Minimum direct gaps of selected crystals of two elements

The minimum direct gaps of 13 crystals of two elements were calculated with PBE, using Elk 10.4.9, and are collected in the table. The geometries used here come from relaxations with PBE+D3(BJ). The mean atomic mass is not a calculated result. It follows from the formula.

\begin{tabular}{lrr}
\hline
crystal & mean atomic mass (u) & minimum direct gap (eV) \\
\hline
GeS2 (P4\_2/nmc) & 45.58 & 1.2 \\
MoS2 (P6\_3/mmc) & 53.36 & 1.7 \\
MoS2 (R3m) & 53.36 & 1.8 \\
PbF4 (I4/mmm) & 56.64 & 2.2 \\
CdCl2 (R-3m) & 61.10 & 3.7 \\
SiSe2 (Ibam) & 62.01 & 1.7 \\
In2S3 (R-3m) & 65.16 & 1.0 \\
HfS2 (I-42d) & 80.87 & 2.3 \\
BeI2 (Ibam) & 87.60 & 4.0 \\
Bi2S3 (R-3m) & 102.83 & 0.6 \\
HfSe2 (CdI2 type) & 112.14 & 1.4 \\
InTe (P-6m2) & 121.21 & 0.2 \\
CdI2 (R-3m) & 122.07 & 2.1 \\
\hline
\end{tabular}

The mean atomic mass and the minimum direct gap appear unrelated for these crystals. Of all the entries, BeI2 has the largest minimum direct gap, at 4.0 eV. The smallest is that of InTe, at 0.2 eV. A similar mean atomic mass need not mean a similar minimum direct gap: CdCl2 and SiSe2 have mean atomic masses of 61.10 u and 62.01 u but minimum direct gaps of 3.7 eV and 1.7 eV.